Substitution energy, gap between filled and empty levels, maximum atomic spin moment and distance to the site's neighbours of point defects in crystals that contain fluorine

Calculations with PBEsol in the unnamed code give the substitution energy, gap between filled and empty levels, maximum atomic spin moment and distance to the site's neighbours of 12 point defects in crystals that contain fluorine, collected in the table below.

| crystal | crystal structure | defect | substitution energy (eV) | gap between filled and empty levels (eV) | max. spin moment of an atom (μB) | mean distance to neighbours (Å) |
|---|---|---|---|---|---|---|
| Cs2SiF6 | Fm-3m | Sb-doped, cell of 36 atoms | 6.024 | 0.373 | 0.156 | 2.044 |
| MgInAg2F7 | Imma | Cd-doped, cell of 44 atoms | 2.183 | 0.000 | 0.255 | 2.238 |
| RbBF4 | Cmcm | Zn-doped, cell of 36 atoms | 6.344 | 0.619 | 0.256 | 1.811 |
| K2NaAlF6 | Fm-3m | Hg-doped, cell of 40 atoms | 11.094 | 0.000 | 0.312 | 2.144 |
| PbClF | Pmmn | O-doped, −2% biaxial strain in the (100) plane, cell of 24 atoms | 3.349 | 0.000 | 0.340 | 2.393 |
| PaNa3F8 | I4/mmm | Ba-doped, cell of 24 atoms | -1.445 | 0.000 | 0.445 | 2.567 |
| MgF2 | rutile | S-doped, cell of 24 atoms | 6.765 | 0.779 | 0.516 | 2.360 |
| CaF2 | fluorite | Nb-doped, cell of 24 atoms | 7.516 | 0.000 | 0.656 | 2.302 |
| ZrVF6 | Fm-3m | Ti-doped, cell of 32 atoms | -0.935 | 0.000 | 2.071 | 2.023 |
| CoF2 | P4_2/mnm | In-doped, −1.6% biaxial strain in the (001) plane, cell of 24 atoms | -1.094 | 0.000 | 2.465 | 2.073 |
| MnNiF6 | R-3 | Mg-doped, cell of 32 atoms | -0.392 | 0.000 | 2.610 | 1.980 |
| MnNiF4 | Cmmm | Cu-doped, cell of 24 atoms | 0.265 | 0.000 | 3.965 | 2.089 |

In this table, gap between filled and empty levels and distance to the site's neighbours show no clear relation to each other.